Set out below are the minimum direct gap, ionisation energy and surface energy of 12 films with (010) faces. Every value was calculated with VASP, using PBEsol.

| crystal | crystal structure | film | minimum direct gap (eV) | ionisation energy (eV) | surface energy (J/m²) |
|---|---|---|---|---|---|
| Cs2BrClO6(010) | Cm | 12.8 Å | 4.2 | 6.5 | 0.2 |
| Na2CdSnSe4(010) | C2/m | 4.0 Å | 2.1 | 5.6 | 0.2 |
| Ta2O5(010) | Cmmm | 19.5 Å | 1.9 | 5.6 | 0.7 |
| Zn2CdHg3Te6(010) | Cm | 6.7 Å | 1.6 | 5.4 | 0.2 |
| ZrTiS4(010) | P2_1/m | 3.7 Å | 1.4 | 6.3 | 0.4 |
| Sb4AsPS4(010) | Cm | 3.9 Å | 1.3 | 5.3 | 0.3 |
| NaLiS2(010) | C2/m | 6.9 Å | 1.1 | 4.5 | 0.5 |
| Sc4InN5(010) | Immm | 4.5 Å | 1.0 | 3.9 | 1.2 |
| CdBiS2Br(010) | C2/m | 6.0 Å | 1.0 | 5.6 | 0.6 |
| BaGa2As2(010) | P2_1/c | 19.7 Å | 0.9 | 3.5 | 0.8 |
| CdHg2Te3(010) | Imm2 | 13.8 Å | 0.6 | 5.0 | 0.2 |
| Si2GeSnC2(010) | Cm | 6.9 Å | 0.5 | 4.8 | 1.3 |

No crystal in the table exceeds Cs2BrClO6(010) in minimum direct gap (4.2 eV), and none falls below Si2GeSnC2(010) (0.5 eV). On the whole, crystals with a larger minimum direct gap also have a higher ionisation energy, though the tendency is not without exceptions. Compare Sb4AsPS4(010) with CdBiS2Br(010): the minimum direct gap is larger for Sb4AsPS4(010) (1.3 eV, against 1.0 eV), whereas the ionisation energy is lower (5.3 eV, against 5.6 eV).